I ran r2SCAN calculations in the unnamed plane-wave code for 7 films that contain gallium, and the table gives the mean nearest-neighbour distance and net spin moment per atom that came out of them.

```
crystal	crystal structure	film	mean nearest-neighbour distance (Å)	net moment per atom (μB)
MnGa2Ni4W(100)	–	8 Å, W at the surface	2.477	0.44
GaFe3(311)	Cu3Au type	5.4 Å	2.477	2.00
AlGa2Fe4(001)	–	10 Å, Ga at the surface	2.472	1.34
Al4GaCo5(110)	P4/mmm	4.0 Å	2.462	0.69
ScMnGa2Ni4(100)	–	8 Å, Sc at the surface	2.469	0.57
MnGaNi2(100)	–	8 Å, Mn at the surface	2.465	1.21
GdGaO3(11-20)	–	7 Å, Ga at the surface	1.917	1.40
```

In this table I see no clear relation between the net spin moment per atom and the mean nearest-neighbour distance. Of all the crystals here, GaFe3(311) has the largest net spin moment per atom (2.00 μB), while MnGa2Ni4W(100) has the smallest (0.44 μB).